For 13 crystals that contain oxygen, the maximum zone-centre phonon frequency without LO shift, longitudinal speed of sound, Young's modulus and elastic constant C12 were calculated with PET-OMAD-S using UPET, and the results are given in the table.

\begin{tabular}{lrrrrr}
\hline
crystal & structure & max. phonon at Γ, no LO shift (cm⁻¹) & longitudinal speed of sound (km/s) & Young's modulus (GPa) & C12 (GPa) \\
\hline
K3W4O12 & Im-3m & 804.34 & 7.3 & 319.37 & 80.4 \\
Mg3ZnO4 & Pm-3m & 521.26 & 8.5 & 279.28 & 114.6 \\
Li2TaAsO6 & R-3 & 860.64 & 7.0 & 263.48 & 55.1 \\
Li2TaNbO6 & R-3 & 872.12 & 6.6 & 221.69 & 49.1 \\
GaInO2 & R-3m & 592.16 & 5.8 & 193.40 & 86.5 \\
NaRhO2 & R-3m & 510.74 & 5.9 & 171.40 & 98.1 \\
Na2HfMoO6 & R3 & 888.63 & 6.0 & 160.03 & 75.0 \\
TaNbV2O10 & P4 & 975.84 & 5.6 & 119.84 & 43.5 \\
MgO & wurtzite & 525.25 & 7.8 & 111.08 & 106.2 \\
BaO2 & I4/mmm & 885.13 & 4.7 & 100.21 & 64.8 \\
CaMoO4 & I4\_1/a & 862.46 & 5.4 & 92.19 & 66.2 \\
CuScO2 & R-3m & 687.35 & 6.3 & 89.24 & 77.7 \\
SnSO & P2\_13 & 521.22 & 4.9 & 74.42 & 85.5 \\
\hline
\end{tabular}

Values of the elastic constant C12 range from 43.5 GPa for TaNbV2O10 to 114.6 GPa for Mg3ZnO4. Crystals with a higher elastic constant C12 tend to have a lower maximum zone-centre phonon frequency without LO shift.

Counter to the trend, Na2HfMoO6 shows a maximum zone-centre phonon frequency without LO shift of 888.63 cm⁻¹, which is higher than the 860.64 cm⁻¹ found for Li2TaAsO6, even though Na2HfMoO6 has the higher elastic constant C12 (75.0 GPa against 55.1 GPa). Averaged over the 3 crystals that contain tantalum, the elastic constant C12 is 49.2 GPa. For the other crystals, the average is 85.5 GPa.